Here we give the work function and density of states near the Fermi level for 10 films with (110) faces. These are calculated values, obtained with PBE in VASP. The structures were not relaxed with the method used for these calculations. They come from an earlier relaxation with LDA.

```
crystal,crystal structure,film,work function (eV),DOS within 0.2 eV of the Fermi level (states/eV per atom)
Au(110),fcc,5.7 Å,4.978,0.345
NbAs2(110),C2/m,9.3 Å,4.863,0.441
AlCo(110),CsCl type,5.9 Å,4.833,0.807
AlRu(110),CsCl type,12.5 Å,4.703,0.887
CoNiSiGe(110),P4mm,6.6 Å,4.665,0.662
NbAlRu2(110),P4/mmm,8.7 Å,4.545,0.515
Ti2Ag(110),I4/mmm,8.1 Å,3.874,1.428
TiCu(110),P4/mmm,3.7 Å,3.766,1.508
LiInO(110),P4/mmm,4.1 Å,3.741,0.194
HfC(110),rock salt,9.7 Å,3.481,0.314
```

Set against the work function, the density of states near the Fermi level of these crystals shows no evident trend.